We calculate the volumes per atom of 15 crystals of space group I4/mmm with PBE, running CP2K 2026.2, and collect the results in this table. Unlike the other columns, the mean atomic mass follows from the formula rather than from the calculations. The volumes here come from PBE, which usually makes them slightly larger than measured. The densities are therefore slightly too low.

| crystal | volume per atom (Å³) | mean atomic mass (u) |
|---|---|---|
| Y2Al3N5 | 11.56 | 33 |
| SrAl4 | 22.50 | 39 |
| Sc2TeO2 | 16.48 | 50 |
| HfTi2N3 | 10.41 | 53 |
| Al3Sb2P | 21.70 | 59 |
| SrCo2As2 | 18.62 | 71 |
| Zr2Pb3O7 | 15.49 | 76 |
| CdCu2 | 15.02 | 80 |
| MoGe2 | 15.71 | 80 |
| Ga3Sb2P | 22.68 | 81 |
| Hf4P4C | 23.72 | 94 |
| In3Sb2P | 26.87 | 103 |
| La2BiO2 | 24.23 | 104 |
| Cs2PdI6 | 45.00 | 126 |
| Sr5Pb3 | 38.88 | 132 |

In most cases, a crystal whose mean atomic mass is higher also has a larger volume per atom. CdCu2 and SrAl4 run against this tendency: CdCu2 has the higher mean atomic mass (80 u against 39 u), yet its volume per atom is smaller (15.02 Å³ against 22.50 Å³). MoGe2 and Al3Sb2P give another counterexample. Compared with Al3Sb2P, MoGe2 shows a higher mean atomic mass (80 u versus 59 u) together with a smaller volume per atom (15.71 Å³ versus 21.70 Å³). The table's largest volume per atom belongs to Cs2PdI6 (45.00 Å³), its smallest to HfTi2N3 (10.41 Å³).